# Calculated lattice parameter b and lattice parameter c: crystals of space group Pm that contain silicon

For 14 crystals of space group Pm that contain silicon, we calculated the lattice parameter b and lattice parameter c with PW91, using SIESTA. The results are collected in the table.

| crystal | b (Å) | c (Å) |
|---|---|---|
| TiIrRu2Si4 | 4.004 | 5.42 |
| ZrCoNi2Si4 | 3.698 | 5.60 |
| CoNi2AuSi4 | 3.454 | 5.81 |
| CoNi2PtSi4 | 3.367 | 5.83 |
| Ni2PdPtSi4 | 3.462 | 5.93 |
| NiPd2PtSi4 | 3.487 | 6.02 |
| Ni2Ir2Si3Ge | 3.476 | 6.08 |
| Pd2PtIrSi2Ge2 | 3.594 | 6.20 |
| TiPd2IrSi4 | 3.946 | 6.25 |
| Pd3PtSi2Ge2 | 3.597 | 6.25 |
| PtIr3Si2Ge2 | 3.556 | 6.29 |
| HfTi3Si4 | 3.688 | 6.67 |
| ZrTiSiGe | 3.796 | 6.87 |
| ZrSi3GeSnN8 | 3.128 | 8.02 |

No clear connection between the lattice parameter b and the lattice parameter c can be seen in this table. Among the crystals in the table, 3 contain zirconium. Their mean lattice parameter c is 6.83 Å, compared with 6.07 Å for all others.

Whether all of these crystals can be made is not something these calculations can show. Some exist only as computed structures.